### Crystals that contain lead: calculated mean nearest-neighbour distance, formation energy and density

We report the mean nearest-neighbour distance, formation energy and density of 14 crystals that contain lead, calculated at the LDA level with SIESTA 5.4.2. The mean atomic mass is not a calculated result but follows directly from the formula. Volumes from LDA tend to be slightly smaller than measured ones, which makes the densities slightly too high. Not all of these crystals are known to be makeable, since calculations of this kind cannot show that, and some exist only on paper.

```
crystal,structure,mean nearest-neighbour distance (Å),mean atomic mass (u),formation energy (eV/atom),density (g/cm³)
RbNaPb2Cl6,P4/mmm,3.00,73.6,-1.518,3.6
Si6SnPb,R3m,2.43,61.8,0.211,4.4
Si7Ge3PbC5,Pm,2.04,42.6,0.261,5.0
Si6Ge3PbC4,R3m,2.08,45.8,0.161,5.2
SiGe6Pb,Amm2,2.48,83.9,0.137,5.7
Ge9Pb,Imm2,2.48,86.1,0.075,5.9
SnPbSbCl,Amm2,2.98,120.8,-0.363,7.0
Sn4PbTe5,I4/mmm,3.13,132.0,-0.323,7.0
Pb2Se3S,Fmm2,2.61,113.9,-0.379,7.5
Sn3Pb4Se7,R3m,3.00,124.1,-0.543,7.5
Ag2PbAsP,P4mm,2.69,105.8,0.283,7.6
Pb2SeS,P4/mmm,2.99,131.4,-0.621,8.2
GePb2C,R3m,2.42,124.8,1.059,8.4
GePbBiAs,R3m,2.64,140.9,0.067,8.4
```

Among these crystals, GePb2C has the highest formation energy (1.059 eV/atom) and RbNaPb2Cl6 the lowest (−1.518 eV/atom). The formation energy and the mean nearest-neighbour distance broadly move in opposite directions: where the formation energy is higher, the mean nearest-neighbour distance is mostly smaller. Ag2PbAsP and SiGe6Pb go against this trend: Ag2PbAsP has the higher formation energy of the two (0.283 eV/atom against 0.137 eV/atom), yet its mean nearest-neighbour distance is larger (2.69 Å against 2.48 Å). Likewise, Sn4PbTe5 combines a higher formation energy than Pb2SeS (−0.323 eV/atom compared with −0.621 eV/atom) with a mean nearest-neighbour distance that is larger (3.13 Å compared with 2.99 Å). For the 3 crystals that contain carbon, the formation energy averages 0.494 eV/atom. The other crystals average −0.270 eV/atom.